# Table of density of states near the Fermi level, defect formation energy and outward shift of the neighbours for point defects in crystals that contain platinum

Calculated values of density of states near the Fermi level, defect formation energy and outward shift of the neighbours for 11 point defects in crystals that contain platinum follow. Method: r2SCAN, program: unnamed code.

| crystal | crystal structure | defect | DOS within 0.4 eV of the Fermi level (states/eV per atom) | defect formation energy (eV) | mean outward shift of neighbours (Å) |
|---|---|---|---|---|---|
| Zr3TiPt4Si4 | Pm | Zr vacancy (next to 6 Pt, 5 Si and 4 Zr), cell of 23 atoms | 0.47 | 3.90 | −0.028 |
| Ti2NiPtSi2 | Pmn2_1 | Si vacancy (next to 3 Ni, 1 Pt and 5 Ti), cell of 23 atoms | 0.60 | 3.80 | −0.064 |
| NiPtSi2 | Pmc2_1 | Si-on-Ni antisite, cell of 32 atoms | 0.28 | 3.29 | 0.056 |
| CoNiPtSi3 | R3m | Pt vacancy, cell of 23 atoms | 0.47 | 1.91 | −0.015 |
| Pt8Si5Ge3 | Pm | Pt vacancy (site 1 of 6), cell of 31 atoms | 0.26 | 1.71 | −0.092 |
| Al2NiPt | I4/mmm | Ni-on-Al antisite (site 2 of 2), cell of 32 atoms | 0.45 | 1.37 | −0.012 |
| FeNi4Pd2Pt | P4mm | Ni vacancy (next to 4 Ni, 4 Pd and 4 Pt), cell of 31 atoms | 0.87 | 1.25 | 0.002 |
| Pt4Os | R-3m | Os vacancy, cell of 34 atoms | 1.08 | 1.06 | −0.015 |
| MnPt8 | I4/mmm | Pt vacancy (next to 2 Mn and 10 Pt), cell of 26 atoms | 1.01 | 0.73 | −0.058 |
| PtRu2 | Immm | Ru-on-Pt antisite, cell of 27 atoms | 0.88 | 0.24 | −0.038 |
| Pt2SiGe | Pmc2_1 | Si-on-Ge antisite, cell of 32 atoms | 0.25 | −0.52 | −0.050 |

The density of states near the Fermi level and the defect formation energy do not follow each other in any clear way here. For the remaining entries the mean density of states near the Fermi level is 0.86 states/eV per atom, against 0.39 states/eV per atom for the 6 that contain silicon. The Os vacancy in Pt4Os has the highest density of states near the Fermi level in the table, 1.08 states/eV per atom, and the Si-on-Ge antisite in Pt2SiGe the lowest, 0.25 states/eV per atom. The defects carry no charge. Each energy assumes atoms are exchanged with the pure elements.